Calculated values of densities of states near the Fermi level follow for 9 crystals that contain silver. Method: PBE. Program: FLEUR. The crystal structures were relaxed beforehand with PBEsol. Note on the mass column: it is taken from the formula and was not calculated.

| crystal | structure | DOS within 0.2 eV of the Fermi level (states/eV per atom) | mean atomic mass (u) |
|---|---|---|---|
| BaAg2As2 | I4/mmm | 0.387 | 100.58 |
| Cs2AlAgH6 | Fm-3m | 0.030 | 40.67 |
| Ag6Au | R-3 | 0.254 | 120.60 |
| NiAg3 | Pmm2 | 0.568 | 95.58 |
| NiCu2Ag3Pb2 | Amm2 | 0.385 | 115.47 |
| Ag3Sn | Pmmn | 0.260 | 110.58 |
| InAgAu4 | P-6m2 | 0.282 | 168.43 |
| CuAgPt | half-Heusler | 0.310 | 122.17 |
| Ag5AuSn2 | Amm2 | 0.264 | 121.72 |

The density of states near the Fermi level of NiAg3 is the highest in the set (0.568 states/eV per atom). The density of states near the Fermi level of Cs2AlAgH6 is the lowest (0.030 states/eV per atom). Knowing the mean atomic mass of a crystal in this table does not help predict its density of states near the Fermi level.